The table below lists the band gaps of 12 crystals that contain sulfur, which we calculate with LDA in SIESTA. Before these calculations, the crystal structures are relaxed with r2SCAN. The mean atomic mass in the table is not a result of the calculations but follows from the formula.

| crystal | structure | band gap (eV) | mean atomic mass (u) |
|---|---|---|---|
| KCrS2 | R-3m | 0.92 | 38.80 |
| VS | Pnma | 0.00 | 41.50 |
| CuS2 | Pa-3 | 0.00 | 42.56 |
| Co9S8 | Fm-3m | 0.00 | 46.29 |
| CuSiAsS | R3m | 0.25 | 49.65 |
| Nb2CS | P6_3/mmc | 0.00 | 57.47 |
| InS | Pnnm | 1.28 | 73.44 |
| ZnHgS2 | Pmc2_1 | 0.61 | 82.52 |
| W5S8 | C2/m | 0.00 | 90.44 |
| Zn2CdHg3Se3S3 | P31m | 0.15 | 98.17 |
| CdPbTeS | R3m | 0.18 | 119.82 |
| SnPb4TeS4 | R3m | 0.29 | 120.33 |

We find no clear connection between the mean atomic mass and the band gap of these crystals.

Measured band gaps are usually larger than those that LDA gives.